# Longitudinal speed of sound, transverse speed of sound, Poisson's ratio and shear modulus calculated for crystals that contain indium

Calculated values of the longitudinal speed of sound, transverse speed of sound, Poisson's ratio and shear modulus are reported for 11 crystals that contain indium. All calculations were performed with the unnamed code at the r2SCAN+D3(BJ)-ATM level.

```
crystal       structure  longitudinal speed of sound (km/s)  transverse speed of sound (km/s)  Poisson's ratio  shear modulus (GPa)
AlInO3              R3c                               7.389                             4.204            0.261               110.27
ScInO3              R3c                               7.114                             3.675            0.318                76.67
InBPN              P3m1                               6.931                             3.946            0.260                80.10
AlGaIn4N6            Cm                               6.316                             3.342            0.305                71.84
In3AsP2            Imm2                               4.667                             2.538            0.290                32.57
GaIn3As3P          Amm2                               4.546                             2.514            0.280                33.78
GaIn3SbAs3         Amm2                               4.107                             2.256            0.284                28.33
GaIn3BiAs3         Amm2                               3.735                             1.985            0.303                23.88
InSb        zinc blende                               3.666                             2.009            0.285                22.81
InSe          rock salt                               3.536                             1.545            0.382                15.47
In4Bi3Sb          P-43m                               3.036                             1.590            0.311                17.04
```

The highest longitudinal speed of sound is found for AlInO3 (7.389 km/s), the lowest for In4Bi3Sb (3.036 km/s). As a general tendency, crystals whose transverse speed of sound is higher also have a higher longitudinal speed of sound. An exception is provided by InBPN and ScInO3: InBPN has the higher transverse speed of sound (3.946 km/s against 3.675 km/s), yet its longitudinal speed of sound is lower (6.931 km/s against 7.114 km/s). For the 3 crystals that contain antimony, the longitudinal speed of sound averages 3.603 km/s, against 5.529 km/s for all other entries.